# Data on point defects in crystals that contain magnesium: gap between filled and empty levels, change in volume per atom and distance to the site's neighbours

For 11 point defects in crystals that contain magnesium, the gap between filled and empty levels, change in volume per atom and distance to the site's neighbours given here were obtained from r2SCAN calculations carried out with the unnamed plane-wave code.

```
crystal      crystal structure                      defect  gap between filled and empty levels (eV)  change in volume (%)  mean distance to neighbours (Å)
MgAg2SnTe4               I-42m  In-doped, cell of 40 atoms                                      0.00                   0.8                            2.847
Mg2PN3                  Cmc2_1  As-doped, cell of 36 atoms                                      3.15                   6.3                            2.162
MgTiO3                     R-3  Li-doped, cell of 40 atoms                                      0.00                   0.2                            2.163
Mg2ZnSe2S                I-4m2                      20% As                                      0.71                   1.9                            2.691
Mg2InPN4                Pmn2_1  Hg-doped, cell of 64 atoms                                      0.08                   0.5                            2.318
MgGeN2                  Pna2_1  Bi-doped, cell of 32 atoms                                      0.39                   4.1                            2.200
MgZn4Te5                   R3m  Br-doped, cell of 30 atoms                                      0.00                   0.9                            2.788
Mg2Cd2Te3Se                 C2                    16.7% Sb                                      0.00                  −0.2                            2.798
MgO                  rock salt                    6.25% Au                                      0.93                   3.7                            2.267
MgSiN2                  Pna2_1  Se-doped, cell of 32 atoms                                      1.03                   5.5                            2.312
MgGeO3                     R-3  Ag-doped, cell of 40 atoms                                      0.00                   2.2                            2.238
```

The gap between filled and empty levels and the change in volume per atom tend to rise together: where the gap between filled and empty levels is larger, the change in volume per atom is mostly larger too. This is not without exceptions. Hg-doped Mg2InPN4, whose gap between filled and empty levels of 0.08 eV is larger than that of Ag-doped MgGeO3 (0.00 eV), has a change in volume per atom of 0.5 %, which is smaller than the 2.2 % of Ag-doped MgGeO3.